### Tantalum-doped crystals and their substitution energy, change in volume per atom, density of states near the Fermi level and distance to the site's neighbours

Here we look at 14 tantalum-doped crystals. For each one, r2SCAN calculations in the unnamed code gave the substitution energy, change in volume per atom, density of states near the Fermi level and distance to the site's neighbours shown in the table.

| crystal | crystal structure | defect | substitution energy (eV) | change in volume (%) | DOS within 0.4 eV of the Fermi level (states/eV per atom) | mean distance to neighbours (Å) |
|---|---|---|---|---|---|---|
| Hf2Ge | I4/mcm | Ta-doped, cell of 24 atoms | 0.49 | -1.02 | 0.37 | 3.18 |
| Sc | fcc | Ta-doped, cell of 27 atoms | 0.41 | -1.78 | 1.64 | 3.16 |
| ZrTe | WC type | Ta-doped, cell of 36 atoms | 2.49 | -0.71 | 0.32 | 2.88 |
| ZrAl3 | I4/mmm | Ta-doped, cell of 32 atoms | 1.06 | -1.31 | 0.26 | 2.86 |
| Ti2Cu | I4/mmm | Ta-doped, cell of 27 atoms | 0.39 | 0.38 | 0.74 | 2.82 |
| BaSi2 | CdI2 type | Ta-doped, cell of 27 atoms | 3.18 | -2.14 | 0.40 | 2.77 |
| NbRu3 | Cu3Au type | Ta-doped, cell of 32 atoms | -0.21 | 0.00 | 1.05 | 2.74 |
| ZrHfTi2Si8 | Cm | Ta-doped, cell of 24 atoms | 0.81 | 0.41 | 0.30 | 2.70 |
| WB2 | P6_3/mmc | Ta-doped, cell of 48 atoms | -1.17 | 0.34 | 0.25 | 2.36 |
| Zr3NbC2N2 | R-3m | Ta-doped, cell of 32 atoms | -0.16 | -0.12 | 0.30 | 2.25 |
| NbMoN2 | P3m1 | Ta-doped, cell of 32 atoms | 0.18 | 0.02 | 0.30 | 2.24 |
| WMo7N8 | Pmm2 | Ta-doped, cell of 32 atoms | -1.33 | 0.46 | 0.36 | 2.22 |
| TiAl2W3C2 | P3m1 | Ta-doped, cell of 32 atoms | -1.23 | 0.41 | 0.43 | 2.15 |
| ReMoO6 | P4mm | Ta-doped, cell of 32 atoms | -2.80 | 1.56 | 0.15 | 1.98 |

- There is a clear tendency in the table. Crystals whose distance to the site's neighbours is larger usually have a substitution energy that is higher.
- One pair that goes against it is Ta-doped Hf2Ge (distance to the site's neighbours 3.18 Å, substitution energy 0.49 eV) and Ta-doped BaSi2 (distance to the site's neighbours 2.77 Å, substitution energy 3.18 eV). Ta-doped Hf2Ge has the larger distance to the site's neighbours, yet its substitution energy is lower.
- The same happens with Ta-doped Ti2Cu and Ta-doped ZrHfTi2Si8: the distance to the site's neighbours of Ta-doped Ti2Cu is larger (2.82 Å against 2.70 Å), but its substitution energy of 0.39 eV is lower than the 0.81 eV of Ta-doped ZrHfTi2Si8.
- The highest substitution energy in the table belongs to Ta-doped BaSi2 (3.18 eV), the lowest to Ta-doped ReMoO6 (-2.80 eV).

These are neutral defects, and their energies refer to exchange of atoms with the pure elements.